### Calculated minimum direct gaps for crystals of space group P2/m

We calculated minimum direct gaps for 6 crystals of space group P2/m with LDA in Quantum ESPRESSO 7.5, and the results are collected in the table below. The crystal structures had been relaxed beforehand with PBEsol. Keep in mind that the mean atomic mass is taken from the formula rather than calculated.

| crystal | minimum direct gap (eV) | mean atomic mass (u) |
|---|---|---|
| Mg4ZrSnO8 | 3.5 | 31.1 |
| ScAl2InN4 | 1.9 | 33.7 |
| Mg4HfSnO8 | 3.5 | 37.3 |
| HfTi3O8 | 2.0 | 37.5 |
| Y4Sc3GaN8 | 0.2 | 42.0 |
| Y4Sc3InN8 | 0.3 | 44.8 |

Sorting by mean atomic mass mostly sorts by minimum direct gap in reverse: crystals with a higher mean atomic mass generally show a smaller minimum direct gap. Mg4HfSnO8 and ScAl2InN4 are a case where it does not hold. Mg4HfSnO8 has 37.3 u for mean atomic mass and ScAl2InN4 has 33.7 u, yet the minimum direct gap of Mg4HfSnO8 is larger, at 3.5 eV against 1.9 eV. Averaged over the 3 crystals that contain oxygen, the minimum direct gap is 3.0 eV. The others average 0.8 eV.